Single layers that contain selenium: calculated mean nearest-neighbour distance and energy above the bulk

The table below lists 15 single layers that contain selenium together with their mean nearest-neighbour distance and energy above the bulk, all of which were calculated with PET-OMat-S+D3(BJ) in UPET 0.3.1.

```json
[
  {"crystal": "BiSb5Te6Se3", "mean nearest-neighbour distance (Å)": 2.98, "energy above the bulk (J/m²)": 0.388},
  {"crystal": "Bi2TeSe2", "mean nearest-neighbour distance (Å)": 2.94, "energy above the bulk (J/m²)": 0.346},
  {"crystal": "SnSb2Te2Se2", "mean nearest-neighbour distance (Å)": 2.92, "energy above the bulk (J/m²)": 0.466},
  {"crystal": "InBi2SbTe3Se3", "mean nearest-neighbour distance (Å)": 2.86, "energy above the bulk (J/m²)": 0.398},
  {"crystal": "Y2Se3", "mean nearest-neighbour distance (Å)": 2.80, "energy above the bulk (J/m²)": 0.323},
  {"crystal": "Sn3SeS5", "mean nearest-neighbour distance (Å)": 2.59, "energy above the bulk (J/m²)": 0.312},
  {"crystal": "GaIn3Se4", "mean nearest-neighbour distance (Å)": 2.59, "energy above the bulk (J/m²)": 0.305},
  {"crystal": "GaIn5Se5S", "mean nearest-neighbour distance (Å)": 2.58, "energy above the bulk (J/m²)": 0.300},
  {"crystal": "NbSe2Br2", "mean nearest-neighbour distance (Å)": 2.55, "energy above the bulk (J/m²)": 0.297},
  {"crystal": "Hf3SeS5", "mean nearest-neighbour distance (Å)": 2.55, "energy above the bulk (J/m²)": 0.397},
  {"crystal": "Ga2TeSe", "mean nearest-neighbour distance (Å)": 2.52, "energy above the bulk (J/m²)": 0.307},
  {"crystal": "NbSeSBr2", "mean nearest-neighbour distance (Å)": 2.47, "energy above the bulk (J/m²)": 0.294},
  {"crystal": "GaSe", "mean nearest-neighbour distance (Å)": 2.46, "energy above the bulk (J/m²)": 0.295},
  {"crystal": "Ga3SeS2", "mean nearest-neighbour distance (Å)": 2.37, "energy above the bulk (J/m²)": 0.282},
  {"crystal": "MgPSe3", "mean nearest-neighbour distance (Å)": 2.31, "energy above the bulk (J/m²)": 0.312}
]
```

SnSb2Te2Se2 stands out with an energy above the bulk of 0.466 J/m², the highest in the table, while the energy above the bulk of Ga3SeS2, at 0.282 J/m², is the lowest. The table suggests that the mean nearest-neighbour distance follows the energy above the bulk in the same direction, so that a higher energy above the bulk generally goes along with a larger mean nearest-neighbour distance. MgPSe3 and NbSe2Br2 run against this tendency. MgPSe3 has the higher energy above the bulk (0.312 J/m² against 0.297 J/m²), while its mean nearest-neighbour distance of 2.31 Å is smaller than the 2.55 Å of NbSe2Br2. Averaged over the 3 crystals that contain antimony, the energy above the bulk comes to 0.417 J/m². The remaining crystals give a mean of 0.314 J/m².